Calculations with vdW-DF-cx in SIESTA gave the effective electron mass and mean nearest-neighbour distance of 8 crystals that contain strontium, which are listed in the table.

```
crystal	electron mass (mₑ)	mean nearest-neighbour distance (Å)
SrMgGe (half-Heusler)	0.088	3.036
SrAl2Se4 (Cccm)	0.210	2.535
SrF2 (fluorite)	0.504	2.501
SrMgF4 (P4/nmm)	0.531	2.325
SrCaHf2O6 (P4/mmm)	0.477	2.220
BaSrHfTiO6 (F-43m)	0.603	2.156
SrLaGaO4 (I4mm)	0.744	2.117
BaSrTi2O6 (Amm2)	0.610	2.094
```

- In most pairs of crystals, the one with the larger effective electron mass had the smaller mean nearest-neighbour distance.
- Not every pair followed it. SrF2 had a larger effective electron mass than SrCaHf2O6 (0.504 mₑ against 0.477 mₑ), but a mean nearest-neighbour distance of 2.501 Å, which was larger than the 2.220 Å of SrCaHf2O6.
- The mean nearest-neighbour distance was largest for SrMgGe and smallest for BaSrTi2O6, with values of 3.036 Å and 2.094 Å.